For 6 films that contain oxygen, band gap, ionisation energy and electron affinity were calculated with PBEsol, using CP2K 2026.2. The structures used here are LDA relaxations.

| crystal | crystal structure | film | band gap (eV) | ionisation energy (eV) | electron affinity (eV) |
|---|---|---|---|---|---|
| MgO(001) | rock salt | 8.3 Å | 3.845 | 5.2 | 1.3 |
| HfO2(010) | P2_1/c | 10.3 Å | 1.970 | 3.5 | 1.6 |
| ZrO2(100) | P4_2/nmc | 5.3 Å | 2.549 | 4.7 | 2.1 |
| LiNbO3(11-20) | R3c | 5.1 Å | 3.565 | 6.8 | 3.2 |
| InGaZnO4(11-20) | R3m | 6.6 Å | 1.645 | 6.3 | 4.7 |
| Cu3AgO2(110) | Cmce | 8.7 Å | 0.251 | 5.6 | 5.4 |

Electron affinity ranges from 1.3 eV for MgO(001) to 5.4 eV for Cu3AgO2(110). A smaller band gap is mostly found in crystals whose electron affinity is larger. Compare LiNbO3(11-20) and HfO2(010): the electron affinity is larger for LiNbO3(11-20) (3.2 eV, against 1.6 eV), but the band gap is larger (3.565 eV, against 1.970 eV).